# Computed Young's modulus, bulk modulus and longitudinal speed of sound of selected crystals of three elements

The following entries cover 10 crystals of three elements. Their Young's modulus, bulk modulus and longitudinal speed of sound are calculated values, obtained with PET-MAD-S 1.6 in UPET. The column of mean atomic mass is fixed by the formula of each crystal and is not a computed result.

\begin{tabular}{lrrrr}
\hline
crystal & Young's modulus (GPa) & bulk modulus (GPa) & longitudinal speed of sound (km/s) & mean atomic mass (u) \\
\hline
NaAgSe (P4/nmm) & 43.89 & 37.58 & 3.4 & 69.9 \\
ZnPbS2 (R3m) & 50.23 & 43.55 & 3.5 & 84.2 \\
Ca2TeSe (P4/mmm) & 74.46 & 43.94 & 4.6 & 71.7 \\
SrCdSi (P-6m2) & 75.91 & 45.27 & 4.3 & 76.0 \\
Sn4TeSe3 (Pm-3m) & 60.95 & 45.57 & 3.6 & 104.9 \\
Si10GeSn (Pm) & 123.71 & 80.64 & 6.9 & 39.3 \\
HfMoAs4 (Cm) & 162.10 & 106.17 & 4.7 & 95.7 \\
NbVSi2 (Pmmm) & 175.17 & 154.93 & 6.5 & 50.0 \\
MgSiO3 (R-3) & 327.87 & 201.23 & 10.0 & 20.1 \\
HfMo2N3 (C2/m) & 418.24 & 275.05 & 6.8 & 68.7 \\
\hline
\end{tabular}

In this table the highest longitudinal speed of sound belongs to MgSiO3 (10.0 km/s) and the lowest to NaAgSe (3.4 km/s). On the whole, the longitudinal speed of sound is higher where the Young's modulus is higher. The tendency does not hold for NbVSi2 and Si10GeSn. With a Young's modulus of 175.17 GPa, NbVSi2 exceeds Si10GeSn (123.71 GPa), while its longitudinal speed of sound of 6.5 km/s is lower than the 6.9 km/s of Si10GeSn. The 4 crystals that contain silicon have a mean longitudinal speed of sound of 6.9 km/s, against 4.4 km/s for the others.